## Calculated band gap, ionisation energy and electron affinity for sheets that contain bismuth

The table below lists the band gap, ionisation energy and electron affinity of 13 sheets that contain bismuth, all calculated with PBE+D3(BJ) in Quantum ESPRESSO 7.5.

```
crystal                                   form  band gap (eV)  ionisation energy (eV)  electron affinity (eV)
NaBiCl4                               2 layers            2.8                    7.55                     4.8
BiClO                                 2 layers            2.7                    7.47                     4.8
BiSbBr6                               3 layers            2.4                    6.68                     4.2
Bi2S3                       parallel, S over S            1.0                    6.27                     5.3
Bi2Se2S                    parallel, Se over S            0.5                    5.60                     5.1
BiSb3Te2Se4                       single layer            0.9                    5.52                     4.6
Bi2TeSe2               turned 180°, Se over Bi            0.8                    5.50                     4.7
Bi2Sb4Te3Se6                      single layer            0.9                    5.50                     4.6
Bi4Te4SeS                         single layer            1.0                    5.37                     4.4
ZnBi2Se4                              2 layers            0.5                    5.28                     4.7
Bi2Te2Se                  parallel, Te over Se            0.5                    5.05                     4.5
BiSbTe3       turned 180°, Te over a deeper Te            0.5                    4.79                     4.3
BiSb3Te3Se3                           2 layers            0.3                    4.78                     4.7
```

A quick scan shows that the band gap ranges from 0.3 eV for BiSb3Te3Se3 up to 2.8 eV for NaBiCl4. One trend stands out: when the band gap is larger, the ionisation energy is in most cases higher too. Looking closely, Bi4Te4SeS and Bi2Se2S do not fit the pattern. The band gap is 1.0 eV for Bi4Te4SeS and 0.5 eV for Bi2Se2S, while the ionisation energy is 5.37 eV for Bi4Te4SeS and 5.60 eV for Bi2Se2S, so the ionisation energy of Bi4Te4SeS is lower. The 8 crystals that contain selenium have a mean band gap of 0.7 eV. For the others, the mean is 1.9 eV.